**Screening crystals that contain carbon by net spin moments per atom**

Here we give the net spin moments per atom for 11 crystals that contain carbon. These are calculated values, obtained with r2SCAN in the unnamed plane-wave code. The mean atomic mass is not a calculated result. It follows directly from the chemical formula.

| crystal | net moment per atom (μB) | mean atomic mass (u) |
|---|---|---|
| CeB3C3 (R3m) | 0.121 | 30 |
| TaCrC2 (P4/mmm) | 0.620 | 64 |
| TaVC2 (Pmm2) | 0.386 | 64 |
| VTl2CS (P-6m2) | 0.206 | 101 |
| Ti3V3C4 (P3m1) | 0.233 | 34 |
| TaVC2 (P3m1) | 0.115 | 64 |
| AlFe3C (Pm-3m) | 1.143 | 41 |
| Cr2CN (P4/mmm) | 1.179 | 33 |
| Cr4C3N (Pm-3m) | 1.025 | 32 |
| TiSiSnC (P3m1) | 0.374 | 52 |
| VSi3C4 (P3m1) | 0.107 | 23 |

Across the table, the mean atomic mass does not follow the net spin moment per atom in any obvious way. The largest net spin moment per atom in the table, 1.179 μB, is found for Cr2CN. At the other end, VSi3C4 has the smallest net spin moment per atom, 0.107 μB. Mean net spin moment per atom: 0.941 μB for the 3 crystals that contain chromium, 0.336 μB for all others.